## Band gaps of crystals with the cubic perovskite structure

This table holds calculated band gaps for 11 crystals with the cubic perovskite structure. The method is WC, and the program is Elk. The crystal structures were relaxed beforehand with PBEsol, a different method from the one used here. Mean atomic mass comes straight from the formula, not from the calculations.

```
crystal  mean atomic mass (u)  band gap (eV)
CaNiCl3                 41.02            0.0
BaGeO3                  51.59            0.0
BaMoO3                  56.26            0.0
CsHgF3                  78.10            0.5
KVF3                    29.41            0.7
ZrGeO3                  42.37            1.4
BaTiO3                  46.64            1.8
SrTiO3                  36.70            1.8
CaTiO3                  27.19            1.9
CsPbF3                  79.42            2.7
BaNaF3                  43.46            6.1
```

The band gap and the mean atomic mass vary here without any clear connection.